Crystals that contain boron: minimum direct gaps

Calculations with HSE06, carried out in VASP, yielded the minimum direct gaps of the 10 crystals that contain boron shown in the table. Before the present calculations, all structures had been relaxed using r2SCAN. The mean atomic mass is not a result of the calculations but follows from the chemical formula.

\begin{tabular}{lrrr}
\hline
crystal & structure & minimum direct gap (eV) & mean atomic mass (u) \\
\hline
Zn2AgBO4 & I-42m & 3.09 & 39 \\
B3AsP2 & P3m1 & 3.53 & 28 \\
Al3B2As3P2 & R3m & 1.29 & 39 \\
AlBPN & Pmc2\_1 & 1.91 & 21 \\
ScBN2 & P3m1 & 3.29 & 21 \\
AlBO3 & R-3c & 8.06 & 17 \\
InB2PN2 & P3m1 & 1.26 & 33 \\
In2BP3 & P3m1 & 0.53 & 56 \\
LiBO2 & P2\_1/c & 7.56 & 12 \\
BSbO4 & I4\_1/amd & 3.47 & 33 \\
\hline
\end{tabular}

The minimum direct gap ranges from 0.53 eV for In2BP3 to 8.06 eV for AlBO3. A general tendency is observed for the mean atomic mass to fall as the minimum direct gap rises. The tendency is not followed by BSbO4 and AlBPN. Although the minimum direct gap of BSbO4 is larger (3.47 eV against 1.91 eV), its mean atomic mass is higher than that of AlBPN (33 u against 21 u). Zn2AgBO4 and InB2PN2 constitute a further case that runs counter to the tendency. The minimum direct gap is larger for Zn2AgBO4, at 3.09 eV versus 1.26 eV, whereas the mean atomic mass is higher for Zn2AgBO4 (39 u) than for InB2PN2 (33 u).